Aluminium vacancies: outward shift of the neighbours and maximum atomic spin moment

The outward shift of the neighbours and maximum atomic spin moment of 9 aluminium vacancies were calculated with PBEsol, using the unnamed code, and are given in the table.

```
crystal     crystal structure                                                                defect  mean outward shift of neighbours (Å)  max. spin moment of an atom (μB)
ScAl3O6                    R3                            Al vacancy (site 3 of 3), cell of 39 atoms                                  0.17                              0.29
AlN                  wurtzite  Al vacancy, +1% biaxial strain in the (0001) plane, cell of 35 atoms                                  0.20                              0.43
ScAl2GaN4                  Pm                            Al vacancy (site 2 of 2), cell of 31 atoms                                  0.25                              0.51
TaVAl2O8                   Cm                            Al vacancy (site 1 of 2), cell of 35 atoms                                  0.13                              0.49
MnAl2FeRh4             P4/mmm                            Al vacancy (site 1 of 2), cell of 31 atoms                                 -0.03                              3.39
Al2Ga2SnO8               C2/m                                          Al vacancy, cell of 38 atoms                                  0.15                              0.47
Cs3AlF6                 Fm-3m                                          Al vacancy, cell of 39 atoms                                  0.42                              0.37
Al2O3                     R3m                            Al vacancy (5-fold site), cell of 34 atoms                                  0.05                              0.37
ScAl3Ga2N6                 Cm                            Al vacancy (site 1 of 3), cell of 35 atoms                                  0.21                              0.52
```

Maximum atomic spin moment and outward shift of the neighbours are not clearly related here.